# Point defects in crystals that contain hafnium, calculated defect formation energy, outward shift of the neighbours and gap between filled and empty levels

For 10 point defects in crystals that contain hafnium, the defect formation energy, outward shift of the neighbours and gap between filled and empty levels were computed at the PBEsol level in the unnamed plane-wave code and are listed here.

```
crystal,crystal structure,defect,defect formation energy (eV),mean outward shift of neighbours (Å),gap between filled and empty levels (eV)
HfO2,P2_1/c,"Hf vacancy, cell of 23 atoms",16.808,0.20,0.00
Sr2HfTiO6,I4/m,"Ti vacancy, cell of 39 atoms",16.220,0.08,0.00
HfSn3SeS7,R3m,"S vacancy (site 2 of 3), cell of 23 atoms",1.315,0.06,0.21
Zr2HfTiO8,C222,"O vacancy (next to 1 Hf, 1 Ti and 1 Zr), cell of 35 atoms",6.028,0.03,0.18
ZrHf2SeS5,–,"Se-on-S antisite (site 2 of 3), sheet, cell of 36 atoms",0.413,0.01,0.85
Hf2SiSnO8,I-4m2,"Hf vacancy (4-fold site), cell of 23 atoms",17.300,-0.01,0.00
ZrHfO4,P2_1/m,"Hf-on-Zr antisite, cell of 24 atoms",-0.067,-0.01,4.28
ZrHf2Ni4Sb4,I-42m,"Sb-on-Hf antisite, cell of 33 atoms",3.027,-0.02,0.00
HfTiCo2Sb2,R3m,"Co-on-Hf antisite, cell of 24 atoms",3.537,-0.03,0.00
HfGeO4,P6_3mc,"Ge-on-Hf antisite, cell of 36 atoms",5.841,-0.18,3.95
```

Crystals with a larger gap between filled and empty levels mostly had a lower defect formation energy, though not in every case. Comparing the O vacancy in Zr2HfTiO8 with the Sb-on-Hf antisite in ZrHf2Ni4Sb4 gave an exception. The O vacancy in Zr2HfTiO8 had a larger gap between filled and empty levels, 0.18 eV against 0.00 eV, and still a defect formation energy that was higher, 6.028 eV against 3.027 eV.

All defects were treated as neutral. Their energies refer to atoms exchanged with the pure elements.